**Calculated effective electron masses of crystals of space group Fmm2**

For 9 crystals of space group Fmm2, the effective electron masses were calculated with PBE, using SIESTA 5.4.2, and the results are collected in the following table. No calculation is needed for the mean atomic mass, which is determined by the formula of each crystal.

```json
[
  {"crystal": "Mg2Pb2Te3Se", "electron mass (mₑ)": 0.4, "mean atomic mass (u)": 116},
  {"crystal": "Mg2Hg2Te3Se", "electron mass (mₑ)": 0.1, "mean atomic mass (u)": 114},
  {"crystal": "Mg2Zn2Te3Se", "electron mass (mₑ)": 0.1, "mean atomic mass (u)": 80},
  {"crystal": "Zn4Cd4TeSeS6", "electron mass (mₑ)": 0.1, "mean atomic mass (u)": 69},
  {"crystal": "Al2GaIn5P8", "electron mass (mₑ)": 0.1, "mean atomic mass (u)": 59},
  {"crystal": "Na3SbSe2S2", "electron mass (mₑ)": 0.8, "mean atomic mass (u)": 52},
  {"crystal": "Si3SnO8", "electron mass (mₑ)": 1.6, "mean atomic mass (u)": 28},
  {"crystal": "ZrSi3O8", "electron mass (mₑ)": 1.2, "mean atomic mass (u)": 25},
  {"crystal": "Si3CO8", "electron mass (mₑ)": 0.9, "mean atomic mass (u)": 19}
]
```

A tendency can be seen in the table: where the mean atomic mass is higher, the effective electron mass is usually smaller. An exception to this is found in Mg2Pb2Te3Se and Zn4Cd4TeSeS6. The mean atomic mass of Mg2Pb2Te3Se is higher (116 u against 69 u), yet its effective electron mass is larger, at 0.4 mₑ compared with 0.1 mₑ. The 3 crystals that contain silicon have a mean effective electron mass of 1.2 mₑ, whereas the mean for the others is 0.3 mₑ.